On the distance to the site's neighbours and change in volume per atom of indium-doped crystals

The table lists distance to the site's neighbours and change in volume per atom for 12 indium-doped crystals, calculated with PBE in VASP 6.6.1.

| crystal | crystal structure | defect | mean distance to neighbours (Å) | change in volume (%) |
|---|---|---|---|---|
| Zr2AlN | P6_3/mmc | In-doped, cell of 32 atoms | 3.15 | 0.899 |
| LiPt2Sn | P6_3/mmc | In-doped, cell of 32 atoms | 3.13 | 1.412 |
| Ba3Zr2HfO9 | P-3m1 | In-doped, cell of 30 atoms | 2.97 | −0.538 |
| MgAg | CsCl type | In-doped, cell of 32 atoms | 2.94 | 0.587 |
| ZnCdHgTe3 | P3m1 | In-doped, cell of 24 atoms | 2.90 | 1.534 |
| MnPt3 | Cu3Au type | In-doped, cell of 32 atoms | 2.83 | 1.209 |
| Ta5Ge3 | I4/mcm | In-doped, cell of 32 atoms | 2.76 | 1.451 |
| CoNiSi4 | R-3m | In-doped, cell of 24 atoms | 2.64 | 3.672 |
| Si4Ge3C | P-43m | In-doped, cell of 32 atoms | 2.30 | 1.975 |
| Mg2TiGeO6 | R3 | In-doped, cell of 40 atoms | 2.17 | 2.693 |
| MgZn5O6 | R3 | In-doped, cell of 24 atoms | 2.13 | 3.506 |
| Si5GeN8 | Pm | In-doped, cell of 28 atoms | 2.04 | 4.893 |

A larger change in volume per atom mostly goes with a smaller distance to the site's neighbours. An exception: In-doped Zr2AlN has the larger change in volume per atom (0.899 % against −0.538 % for In-doped Ba3Zr2HfO9) but a larger distance to the site's neighbours (3.15 Å against 2.97 Å). Compared with In-doped MgAg, In-doped LiPt2Sn too has a larger change in volume per atom (1.412 % to 0.587 %) and yet a larger distance to the site's neighbours (3.13 Å to 2.94 Å). The 3 crystals that contain silicon have a mean change in volume per atom of 3.513 %, the others one of 1.417 %. Of all entries, In-doped Si5GeN8 has the largest change in volume per atom, at 4.893 %, and In-doped Ba3Zr2HfO9 the smallest, at −0.538 %.